Surface energy and mean nearest-neighbour distance of films with (100) faces

The table lists surface energy and mean nearest-neighbour distance for 10 films with (100) faces. All values were calculated with PET-OMAD-S in UPET 0.3.1.

```
crystal          crystal structure    film  surface energy (J/m²)  mean nearest-neighbour distance (Å)
ZnTl2GeSe4(100)              I-42m   4.0 Å                   0.24                               2.6029
MgZn2Te2Se(100)               Imm2   4.3 Å                   0.28                               2.4942
Al6In(100)                    C2/m  14.2 Å                   0.87                               2.7877
LaCu2Sn2(100)               P4/nmm   4.5 Å                   0.88                               2.6702
PdPt(100)                     C2/m   9.1 Å                   1.62                               2.7214
ZrHfSi2(100)                Pmn2_1   5.6 Å                   1.97                               2.5375
OsB2(100)                     Pmmn   8.7 Å                   2.72                               1.8881
Sc3In2N5(100)                 C2/m  18.6 Å                   2.84                               2.1621
VCoSi(100)                    Pnma   6.0 Å                   3.39                               2.2768
WMoC2(100)                    Imm2   7.3 Å                   3.81                               2.0983
```

Sorting by mean nearest-neighbour distance roughly reverses the order by surface energy. The crystals with a larger mean nearest-neighbour distance mostly show a lower surface energy. Not every pair fits. For PdPt(100), the mean nearest-neighbour distance is 2.7214 Å, larger than the 2.4942 Å of MgZn2Te2Se(100). Its surface energy of 1.62 J/m² is higher than the 0.28 J/m² of MgZn2Te2Se(100).

Another departure involves Al6In(100) and ZnTl2GeSe4(100). With 2.7877 Å, Al6In(100) exceeds the 2.6029 Å of ZnTl2GeSe4(100) in mean nearest-neighbour distance. The surface energy of Al6In(100) still does not follow. At 0.87 J/m², it is higher than the 0.24 J/m² of ZnTl2GeSe4(100). No crystal here exceeds WMoC2(100) in surface energy, at 3.81 J/m². None falls below ZnTl2GeSe4(100), at 0.24 J/m².